SIESTA 5.4.2 was used to compute the Fermi velocity and volume per atom of 9 crystals of two elements with WC. The table collects the results. One column needs no calculation. The mean atomic mass comes straight from the formula.

| crystal | mean Fermi velocity (×10⁵ m/s) | mean atomic mass (u) | volume per atom (Å³) |
|---|---|---|---|
| NbN (rock salt) | 8.8 | 53.46 | 10.64 |
| AlCu3 (I4/mmm) | 9.8 | 54.41 | 11.92 |
| MnZn (CsCl type) | 2.9 | 60.16 | 12.69 |
| MgCu2 (P6/mmm) | 10.5 | 50.47 | 13.91 |
| WSi2 (P6/mmm) | 7.9 | 80.00 | 13.96 |
| CoAg3 (Imm2) | 2.6 | 95.64 | 15.49 |
| MgPd (P4/mmm) | 7.7 | 65.36 | 15.69 |
| AgW3 (Cmmm) | 5.3 | 164.85 | 16.11 |
| ScAg2 (I4/mmm) | 5.2 | 86.90 | 18.06 |

At the top for Fermi velocity stands MgCu2, with 10.5 ×10⁵ m/s. At the bottom stands CoAg3, with 2.6 ×10⁵ m/s. The Fermi velocity and the mean atomic mass tend to move in opposite directions. Where the Fermi velocity is higher, the mean atomic mass is usually lower. The tendency does not hold for WSi2 and MnZn. With 7.9 ×10⁵ m/s against 2.9 ×10⁵ m/s, WSi2 has the higher Fermi velocity, but with 80.00 u against 60.16 u, its mean atomic mass is higher. On average, the Fermi velocity is 4.4 ×10⁵ m/s for the 3 crystals that contain silver, and 7.9 ×10⁵ m/s for the others.